Calculations with r2SCAN in the unnamed code yield the distance to the site's neighbours and change in volume per atom of the 9 manganese-doped crystals in the table.

```
crystal    crystal structure                      defect  mean distance to neighbours (Å)  change in volume (%)
Fe3Ge             Cu3Au type  Mn-doped, cell of 32 atoms                             2.61                -0.077
AlNi               CsCl type  Mn-doped, cell of 32 atoms                             2.47                 0.218
MoN                   P6_3mc  Mn-doped, cell of 32 atoms                             2.12                -1.139
Nb2C               CdI2 type  Mn-doped, cell of 27 atoms                             2.17                -1.063
Nb                       bcc  Mn-doped, cell of 54 atoms                             2.75                -0.804
TiB2                  P6/mmm  Mn-doped, cell of 54 atoms                             2.38                -0.099
MoB2                    R-3m  Mn-doped, cell of 24 atoms                             2.29                -1.880
WMoSi2Ge2               Amm2  Mn-doped, cell of 36 atoms                             2.62                -0.606
FeCo3B4                   Pm  Mn-doped, cell of 32 atoms                             2.16                 0.805
```

Of the crystals listed, Mn-doped Nb has the largest distance to the site's neighbours, at 2.75 Å, and Mn-doped MoN the smallest distance to the site's neighbours, at 2.12 Å. The distance to the site's neighbours does not follow the change in volume per atom in any clear way here.